## Surface energy and mean nearest-neighbour distance for a set of films with (100) faces: calculated values

Calculations with PBE in GPAW 26.7.0 were carried out for 9 films with (100) faces. The table gives the resulting surface energy and mean nearest-neighbour distance.

| crystal | crystal structure | film | surface energy (J/m²) | mean nearest-neighbour distance (Å) |
|---|---|---|---|---|
| NbVO4(100) | Imm2 | 8.0 Å | 0.46 | 1.85 |
| Al2Ga3As5(100) | Imm2 | 8.1 Å | 0.62 | 2.47 |
| Nb2TeC(100) | Imm2 | 6.4 Å | 0.74 | 2.18 |
| PdPtSi2(100) | Pmn2_1 | 3.5 Å | 1.13 | 2.44 |
| YMnAs2(100) | P4/nmm | 7.7 Å | 1.17 | 2.57 |
| CoPtW2P2(100) | Pmn2_1 | 7.9 Å | 1.84 | 2.33 |
| TiTaSi2(100) | Immm | 8.9 Å | 2.00 | 2.57 |
| HfSi2(100) | Fddd | 6.3 Å | 2.02 | 2.57 |
| WSiGe(100) | I4mm | 9.9 Å | 2.24 | 2.61 |

The highest surface energy in the table belongs to WSiGe(100) (2.24 J/m²), the lowest to NbVO4(100) (0.46 J/m²). As a rule, the crystals whose mean nearest-neighbour distance is larger are also those whose surface energy is higher. The tendency is not without exceptions. One departure from the trend concerns Al2Ga3As5(100) and CoPtW2P2(100). With a mean nearest-neighbour distance of 2.47 Å, Al2Ga3As5(100) lies above CoPtW2P2(100) at 2.33 Å, but its surface energy, 0.62 J/m², is lower than that of CoPtW2P2(100), 1.84 J/m². Dividing the table into the 4 crystals that contain silicon and the remainder gives mean surface energies of 1.85 J/m² and 0.97 J/m², respectively.